**Computed ionisation energy, minimum direct gap and electron affinity for films that contain indium**

The table lists the ionisation energy, minimum direct gap and electron affinity of 9 films that contain indium, all calculated with SCAN in VASP. The structures we use had previously been relaxed with a different method, PBEsol.

```
crystal           crystal structure                    film  ionisation energy (eV)  minimum direct gap (eV)  electron affinity (eV)
Al3InO6(0001)                     –  9 Å, In at the surface                   4.667                    2.392                   2.276
Al2GaInP4(11-20)               P3m1                   7.8 Å                   5.874                    2.115                   3.759
GaIn4AsP4(010)                   Cm                   8.2 Å                   5.399                    1.470                   3.929
AlIn4As3P2(100)                  C2                   9.4 Å                   4.618                    1.264                   3.500
GaInAs2(11-20)                  R3m                   8.3 Å                   5.129                    1.248                   3.882
Y2ScInN4(110)                  P4mm                   4.7 Å                   3.457                    1.127                   2.329
AlIn2AsP2(11-20)               P3m1                   6.1 Å                   5.491                    0.895                   4.736
GaInN2(010)                      Cm                   5.0 Å                   5.566                    0.857                   4.710
AlGa2In2As5(010)                 Cm                   6.2 Å                   5.254                    0.799                   4.700
```

AlGa2In2As5(010) has the smallest minimum direct gap of the set and Al3InO6(0001) the largest, with 0.799 eV and 2.392 eV. A larger electron affinity usually goes with a smaller minimum direct gap, although the trend is not strict. Compare GaIn4AsP4(010) with Y2ScInN4(110): the electron affinity of GaIn4AsP4(010), 3.929 eV, exceeds that of Y2ScInN4(110), 2.329 eV, yet the minimum direct gap of GaIn4AsP4(010), 1.470 eV, is larger than the 1.127 eV of Y2ScInN4(110). Of the crystals in the table, 5 contain arsenic. Their mean minimum direct gap is 1.135 eV, against 1.623 eV for the remainder.